## Table of crystals that contain oxygen with band gaps

Below are 21 crystals that contain oxygen. The columns give their band gaps. These values come from PBE calculations in CP2K. Before these calculations, the structures had been relaxed with r2SCAN. The mean atomic mass does not come from the calculations. The formula fixes it.

```
crystal       structure  band gap (eV)  mean atomic mass (u)
VWO5               I4mm            0.0                    45
HfNb3O8            Cmmm            0.0                    49
NbCuO3             R-3c            0.3                    41
NaV2O5             Pmmn            0.4                    26
LaTaN2O            Fmmm            0.8                    73
BiSbO4             Cmmm            0.9                    66
LaZrNO2            Pmma            1.2                    55
GaInO3         P6_3/mmc            1.5                    47
Ca2ZrTiO6        P4/mmm            1.7                    32
Sr3ZrTi2O9       P4/mmm            1.8                    40
ZrSnPb2O6        P4/mmm            2.3                    72
LaAl2BiO6         I-42m            2.4                    50
Nb2O5              Pbam            2.7                    38
TaNbO5               P1            2.7                    51
Ba3SrNb2O9        P-3m1            2.9                    55
MgZrO3               Cm            3.0                    33
ZrSiO4           P4/nbm            3.4                    31
Ba3SrHf2O8         Amm2            3.7                    70
NaLaZr2O6          Imm2            3.7                    44
LaLuO3           P2_1/m            3.9                    72
Zr3Hf3Si2O16       F222            3.9                    47
```

In this table, the band gap and the mean atomic mass show no clear relation.